## Point defects in crystals that contain palladium and their calculated outward shift of the neighbours and maximum shift of a host atom

Each of the 13 point defects in crystals that contain palladium in the table was calculated with r2SCAN in the unnamed code, and the rows give the resulting outward shift of the neighbours and maximum shift of a host atom.

```
crystal,crystal structure,defect,mean outward shift of neighbours (Å),max. shift of a host atom (Å)
Mg4Pd3,R-3,"Mg vacancy (next to 2 Mg and 6 Pd), cell of 27 atoms",-0.31,2.466
AuPd2Te6,P-31m,"Pd-on-Te antisite, cell of 27 atoms",-0.10,0.426
Li2PdO2,Immm,"Pd vacancy, cell of 44 atoms",0.15,0.279
Mg2Pd3Si,R-3m,"Pd-on-Si antisite, cell of 24 atoms",0.15,0.199
Ga5Pd,I4/mcm,"Ga vacancy (10-fold site), cell of 47 atoms",-0.13,0.176
CuPd2Sn,P4/mmm,"Sn-on-Cu antisite, cell of 32 atoms",0.06,0.176
PdGe,Pnma,"Ge-on-Pd antisite, cell of 32 atoms",0.06,0.175
CaNbPd6,P4/mmm,"Pd vacancy (next to 2 Ca, 2 Nb and 8 Pd), cell of 31 atoms",-0.03,0.144
BaPd2As2,I4/mmm,"Pd vacancy, cell of 24 atoms",0.08,0.113
Pd2Pt,P-3m1,"Pd vacancy (next to 9 Pd and 3 Pt), cell of 23 atoms",-0.03,0.066
ScPdSb,half-Heusler,"Sc vacancy, cell of 23 atoms",0.05,0.049
CuPd7,Fm-3m,"Pd vacancy (next to 12 Pd), cell of 31 atoms",-0.05,0.049
PdPt,P4/mmm,"Pt-on-Pd antisite, cell of 32 atoms",0.00,0.011
```

The maximum shift of a host atom spans from 0.011 Å for the Pt-on-Pd antisite in PdPt to 2.466 Å for the Mg vacancy in Mg4Pd3. The maximum shift of a host atom and the outward shift of the neighbours show no clear relation in this table. The Ga vacancy in Ga5Pd and the Ge-on-Pd antisite in PdGe have nearly the same maximum shift of a host atom, 0.176 Å and 0.175 Å, but clearly different outward shift of the neighbours: −0.13 Å against 0.06 Å.